Calculated values for crystals of space group P4/mmm that contain carbon, Fermi velocity, maximum zone-centre phonon frequency without LO shift and lattice parameter c

This memo covers 13 crystals of space group P4/mmm that contain carbon. Their Fermi velocity, maximum zone-centre phonon frequency without LO shift and lattice parameter c come from r2SCAN calculations run in VASP 6.6.1 and are given in the table that follows.

| crystal | mean Fermi velocity (×10⁵ m/s) | max. phonon at Γ, no LO shift (cm⁻¹) | c (Å) |
|---|---|---|---|
| TaVC2 | 5.336 | 684.36 | 4.334 |
| TiVCN | 4.864 | 642.82 | 4.245 |
| HfTaC2 | 8.509 | 637.51 | 4.527 |
| ZrTaC2 | 7.950 | 631.44 | 4.559 |
| ScNbC2 | 5.066 | 622.69 | 4.501 |
| HfNbC2 | 7.454 | 618.50 | 4.557 |
| V2CN | 4.674 | 609.90 | 4.128 |
| Ti2CN | 6.287 | 608.54 | 4.285 |
| MgNbC2 | 4.875 | 596.07 | 4.447 |
| ZrTaCN | 9.138 | 594.56 | 4.490 |
| LaNbC2 | 4.814 | 578.11 | 4.948 |
| Hf2CN | 9.657 | 552.77 | 4.569 |
| Ni2CN | 3.725 | 318.51 | 4.078 |

The highest maximum zone-centre phonon frequency without LO shift in the table belongs to TaVC2, and the lowest maximum zone-centre phonon frequency without LO shift belongs to Ni2CN. No clear trend links Fermi velocity to maximum zone-centre phonon frequency without LO shift in this set of crystals.